The values of substitution energy, density of states near the Fermi level and change in volume per atom in this table are calculated, not measured. They come from PBEsol runs in the unnamed plane-wave code for 15 bismuth-doped crystals that contain nitrogen.

| crystal | crystal structure | defect | substitution energy (eV) | DOS within 0.4 eV of the Fermi level (states/eV per atom) | change in volume (%) |
|---|---|---|---|---|---|
| Ta3CN2 | R32 | Bi-doped, cell of 24 atoms | 5.979 | 0.305 | 3.58 |
| TiTaCN | R3m | Bi-doped, cell of 52 atoms | 8.607 | 0.324 | 2.54 |
| Th2SbN2 | I4/mmm | Bi-doped, −2% biaxial strain in the (001) plane, cell of 25 atoms | 0.112 | 0.223 | 0.46 |
| MoN | WC type | Bi-doped, cell of 36 atoms | 5.022 | 0.530 | 3.68 |
| HfTi3CN3 | R3m | Bi-doped, cell of 32 atoms | 8.142 | 0.344 | 2.80 |
| Hf2Ti5N7 | C2/m | Bi-doped, cell of 28 atoms | 8.248 | 0.369 | 4.83 |
| TiNb2N3 | Cmcm | Bi-doped, cell of 24 atoms | 7.774 | 0.345 | 4.94 |
| TiMo3N4 | P-6m2 | Bi-doped, cell of 32 atoms | 5.918 | 0.424 | 3.88 |
| HfTi3N4 | Cmmm | Bi-doped, cell of 32 atoms | 8.486 | 0.413 | 4.42 |
| Hf2CN | P-3m1 | Bi-doped, cell of 36 atoms | 7.006 | 0.306 | 2.15 |
| TaNb5N6 | Cm | Bi-doped, cell of 36 atoms | 6.423 | 0.249 | 2.58 |
| HfTi4N4 | I4/m | Bi-doped, cell of 36 atoms | 8.000 | 0.460 | 3.47 |
| TaNbN2 | P-6m2 | Bi-doped, cell of 36 atoms | 6.309 | 0.208 | 2.54 |
| Ti3MoCN3 | Amm2 | Bi-doped, cell of 32 atoms | 5.787 | 0.344 | 4.12 |
| Hf4TiC2N3 | R3m | Bi-doped, cell of 30 atoms | 8.120 | 0.281 | 2.53 |

Of all entries, Bi-doped MoN shows the highest density of states near the Fermi level (0.530 states/eV per atom). The lowest density of states near the Fermi level belongs to Bi-doped TaNbN2 (0.208 states/eV per atom). A larger change in volume per atom usually goes with a higher density of states near the Fermi level here. This is a tendency, not a strict rule. Compare Bi-doped TiNb2N3 with Bi-doped MoN. The change in volume per atom of Bi-doped TiNb2N3 is larger, at 4.94 % versus 3.68 %. Its density of states near the Fermi level, at 0.345 states/eV per atom versus 0.530 states/eV per atom, is lower all the same. Bi-doped Ti3MoCN3 too goes against the tendency when set beside Bi-doped HfTi4N4. It has the larger change in volume per atom of the two, 4.12 % compared with 3.47 % for Bi-doped HfTi4N4. Its density of states near the Fermi level, 0.344 states/eV per atom, is lower than the 0.460 states/eV per atom found for Bi-doped HfTi4N4. Averaged over the 3 crystals that contain molybdenum, the density of states near the Fermi level is 0.433 states/eV per atom. Averaged over all others, it is 0.319 states/eV per atom.

Each defect is neutral. The pure elements serve as the source and sink of atoms in the energies.